## Calculated minimum optical phonon frequency and lattice parameter c for crystals of space group I2_12_12_1 that contain phosphorus

We calculated the minimum optical phonon frequency and lattice parameter c for 7 crystals of space group I2_12_12_1 that contain phosphorus, using r2SCAN in the unnamed plane-wave code, and collected the results in the table that follows.

| crystal | min. optical phonon at Γ (cm⁻¹) | c (Å) |
|---|---|---|
| MgSiAsP | 104 | 10.439 |
| ZnSiAsP | 93 | 10.703 |
| CdSiAsP | 59 | 10.713 |
| MgGeAsP | 94 | 10.864 |
| ZnSnAsP | 75 | 11.557 |
| MgSnAsP | 79 | 11.716 |
| CdSnAsP | 51 | 11.828 |

Looking across the table, a higher minimum optical phonon frequency tends to come with a smaller lattice parameter c. Compare MgSnAsP with CdSiAsP. The minimum optical phonon frequency is higher for MgSnAsP (79 cm⁻¹ against 59 cm⁻¹), but the lattice parameter c of MgSnAsP is larger (11.716 Å against 10.713 Å). The series MgSiAsP 104 cm⁻¹, MgGeAsP 94 cm⁻¹, MgSnAsP 79 cm⁻¹ swaps a single element for the next one down its group, and the minimum optical phonon frequency goes down each time.

Keep in mind that the calculations say nothing about whether each crystal can be made, and some of these exist only on paper.